Tabulated volume per atom and lattice parameter b of crystals of space group P2_1

The table below lists the volume per atom and lattice parameter b of 6 crystals of space group P2_1, as calculated with SCAN in VASP.

| crystal | volume per atom (Å³) | b (Å) |
|---|---|---|
| GeSn | 25.8 | 6.39 |
| Ge5Pb | 23.2 | 6.16 |
| SiGe5 | 20.4 | 5.89 |
| Al2NiPt | 13.1 | 4.73 |
| LuNbO4 | 11.6 | 5.14 |
| LuTaO4 | 11.5 | 5.15 |

Of the crystals in the table, GeSn has the largest volume per atom, at 25.8 Å³, and LuTaO4 has the smallest, at 11.5 Å³. The data indicate that volume per atom and lattice parameter b tend to increase together. A larger volume per atom is mostly accompanied by a larger lattice parameter b. The tendency is not followed by Al2NiPt and LuTaO4. Here Al2NiPt has the larger volume per atom, 13.1 Å³ compared with 11.5 Å³, while its lattice parameter b of 4.73 Å is smaller than the value of 5.15 Å for LuTaO4.